# Calculation of distance to the site's neighbours and change in volume per atom for phosphorus-doped crystals

Calculations were carried out with CP2K at the LDA level for 9 phosphorus-doped crystals. The distance to the site's neighbours and change in volume per atom obtained are listed below.

```
crystal      crystal structure                                                              defect  mean distance to neighbours (Å)  change in volume (%)
GeSb2Te2Se2                R3m                                           P-doped, cell of 28 atoms                             2.86                 -2.02
As2Te3                    R-3m                                           P-doped, cell of 35 atoms                             2.75                 -1.74
SbTe                     P-3m1                                           P-doped, cell of 36 atoms                             3.02                 -1.66
Si7Ge                    P-42m  P-doped, +2.4% biaxial strain in the (001) plane, cell of 32 atoms                             2.36                 -1.46
BiTe                     P-3m1                                           P-doped, cell of 36 atoms                             2.75                 -1.33
CdHgSeS                   P3m1                                           P-doped, cell of 36 atoms                             2.46                 -0.84
Si5Sn                     P3m1                                           P-doped, cell of 24 atoms                             2.43                 -0.73
SiC                       P3m1                                           P-doped, cell of 40 atoms                             1.82                 -0.47
Si5GeSn2                   R3m                                           P-doped, cell of 48 atoms                             2.46                 -0.02
```

The largest distance to the site's neighbours in the table is found for P-doped SbTe (3.02 Å), and the smallest for P-doped SiC (1.82 Å). Crystals with a larger distance to the site's neighbours tend to have a smaller change in volume per atom. A departure from this tendency is seen for P-doped Si5GeSn2 and P-doped Si7Ge. Although the distance to the site's neighbours of P-doped Si5GeSn2 (2.46 Å) is larger than that of P-doped Si7Ge (2.36 Å), its change in volume per atom is larger, at -0.02 % against -1.46 %. The mean distance to the site's neighbours is 2.84 Å for the 4 crystals that contain tellurium and 2.31 Å for those that do not.